# Density and mean nearest-neighbour distance for a set of crystals that contain oxygen

Listed below are 11 crystals that contain oxygen with their density and mean nearest-neighbour distance. These are calculated values, obtained with SevenNet-l3i5 in SevenNet. I should add that the mean atomic mass comes from the formula, not from the calculations.

```
crystal                    density (g/cm³)  mean atomic mass (u)  mean nearest-neighbour distance (Å)
TaFePb4O8 (Cmmm)                       9.5                  85.3                                 2.15
Ag2O (CdI2 type)                       8.6                  77.2                                 2.34
Bi2SiO5 (Cmc2_1)                       7.5                  65.8                                 1.92
MgZnCd2Hg2O6 (Cm)                      7.1                  67.6                                 2.10
MgCd3O4 (Cmmm)                         6.9                  53.2                                 2.27
MgCd3O4 (Amm2)                         5.6                  53.2                                 2.11
BaSrTi2O6 (Pmma)                       5.4                  41.7                                 2.15
V3CrO8 (Immm)                          4.4                  27.7                                 1.92
LiNbO3 (cubic perovskite)              3.9                  29.6                                 2.16
Li2Nb2S3O3 (R3)                        3.7                  34.4                                 2.15
Mg4ScNbO8 (I-4)                        3.1                  25.9                                 1.92
```

- Crystals with a higher density tend, on the whole, to have a higher mean atomic mass as well.
- This does not hold for V3CrO8 and Li2Nb2S3O3. The density of V3CrO8 is higher, at 4.4 g/cm³ against 3.7 g/cm³, but its mean atomic mass is lower, at 27.7 u against 34.4 u.
- Although the atoms of Li2Nb2S3O3 are heavier, it is the less dense of the two. Its volume per atom of 15.241 Å³, compared with 10.352 Å³ for V3CrO8, more than offsets the extra mass.
- The 3 crystals that contain niobium have a mean density of 3.6 g/cm³, the others one of 6.9 g/cm³.